The numbers below are calculated, not measured. They give band gap, formation energy and volume per atom for 9 crystals of space group I4_1md, from PBE runs in GPAW.

| crystal | band gap (eV) | formation energy (eV/atom) | volume per atom (Å³) |
|---|---|---|---|
| NbBi | 0.0 | 0.2706 | 23.19 |
| GePbO4 | 0.0 | −1.1268 | 12.20 |
| LaAlGe | 0.0 | −0.7099 | 23.74 |
| NbP | 0.0 | −1.0468 | 15.98 |
| TaAs | 0.0 | −0.5395 | 17.64 |
| NbAs | 0.0 | −0.6946 | 17.69 |
| NbNO | 1.1 | −1.7085 | 13.30 |
| TiGeO4 | 1.4 | −2.2587 | 10.26 |
| Ba2S3 | 1.5 | −1.6458 | 29.85 |

The formation energy ranges from −2.2587 eV/atom for TiGeO4 to 0.2706 eV/atom for NbBi. If you sort by formation energy, the band gap mostly drops as you go. A higher formation energy tends to mean a smaller band gap. The trend breaks for Ba2S3 and NbNO. Their formation energies are −1.6458 eV/atom and −1.7085 eV/atom, their band gaps 1.5 eV and 1.1 eV. So Ba2S3 has the higher formation energy but a larger band gap.